### Crystals that contain ruthenium: net spin moments per atom

The table below gives calculated net spin moments per atom for 6 crystals that contain ruthenium, obtained with vdW-DF-cx as implemented in VASP 6.6.1. Before these calculations, all geometries had been optimised using PBEsol. Please note that the mean atomic mass is fixed by the formula alone and is not one of the calculated quantities.

| crystal | mean atomic mass (u) | net moment per atom (μB) |
|---|---|---|
| TaRu2W (Heusler) | 141.73 | 0.045 |
| CoRuSi2 (P2_1) | 54.04 | 0.177 |
| BaSrRu2O6 (Fm-3m) | 52.31 | 0.287 |
| SrCaRu2O6 (Fm-3m) | 42.58 | 0.316 |
| SrRu2PbO6 (Fm-3m) | 59.30 | 0.326 |
| MnCoRu2Ge2 (P3m1) | 76.88 | 0.673 |

MnCoRu2Ge2 has the largest net spin moment per atom of all entries, at 0.673 μB. At the other end is TaRu2W, with 0.045 μB. There is no discernible trend connecting mean atomic mass with net spin moment per atom in this set.